## Table of transverse speed of sound and bulk modulus, crystals that contain sodium

The table gives transverse speed of sound and bulk modulus of 9 crystals that contain sodium. These are calculated values, obtained with PET-OMAD-S in UPET.

```json
[
  {"crystal": "K4Na4SiGe3As8 (C2)", "transverse speed of sound (km/s)": 1.511, "bulk modulus (GPa)": 22.99},
  {"crystal": "Na4H3F (Pm-3m)", "transverse speed of sound (km/s)": 3.673, "bulk modulus (GPa)": 28.76},
  {"crystal": "Na2IBr (P4/mmm)", "transverse speed of sound (km/s)": 1.697, "bulk modulus (GPa)": 17.88},
  {"crystal": "Na3BiSe4 (I-43m)", "transverse speed of sound (km/s)": 1.216, "bulk modulus (GPa)": 22.68},
  {"crystal": "BaNaAl8 (Cmmm)", "transverse speed of sound (km/s)": 2.979, "bulk modulus (GPa)": 48.47},
  {"crystal": "Na2HgO2 (I4/mmm)", "transverse speed of sound (km/s)": 2.163, "bulk modulus (GPa)": 44.89},
  {"crystal": "K5Na3S4 (P-43m)", "transverse speed of sound (km/s)": 2.166, "bulk modulus (GPa)": 22.68},
  {"crystal": "NaC8 (Fddd)", "transverse speed of sound (km/s)": 6.618, "bulk modulus (GPa)": 124.79},
  {"crystal": "NaGe2 (CdI2 type)", "transverse speed of sound (km/s)": 1.966, "bulk modulus (GPa)": 31.50}
]
```

In most cases, a higher bulk modulus goes with a higher transverse speed of sound. Na2HgO2 and Na4H3F do not fit. With 44.89 GPa against 28.76 GPa, Na2HgO2 has the higher bulk modulus. Its transverse speed of sound, 2.163 km/s, is nonetheless lower than that of Na4H3F, 3.673 km/s. The bulk modulus of NaC8 is the highest in the set (124.79 GPa). The bulk modulus of Na2IBr is the lowest (17.88 GPa).